For 14 crystals of four elements, we calculated the volume per atom, effective electron mass and minimum direct gap. The calculations used r2SCAN+rVV10 and were carried out in VASP.

```
crystal,structure,volume per atom (Å³),electron mass (mₑ),minimum direct gap (eV)
AlGaAu2S4,I-4,20.706,0.14,0.83
NaAuC2N2,R-3,16.638,0.22,1.53
AgBiP2Se6,R-3,25.695,0.25,1.67
YSc4GaN6,Cm,11.723,0.29,0.81
YScAlN3,P3m1,11.364,0.31,1.91
Bi2BrClO2,P4mm,19.737,0.37,3.05
Mg2SiSnO6,R3,9.844,0.40,4.47
LaYAl2O6,P-3m1,12.524,0.41,4.37
Al3PSeS2,Cm,23.060,0.43,2.15
PtSnSe2S2,P2/m,22.694,0.56,1.36
ScSbTeSe2,R3m,27.356,0.61,0.89
LaScAl2O6,P4/mmm,10.061,0.81,2.94
Mn2P2Se3S3,R3,21.832,0.93,1.74
LaTiNO2,I2_12_12_1,12.223,1.09,1.66
```

LaTiNO2 has the largest effective electron mass in the table. The smallest belongs to AlGaAu2S4. For this set of crystals, the effective electron mass does not track the minimum direct gap.

These results say nothing about whether each crystal can be made. Some of them are purely theoretical.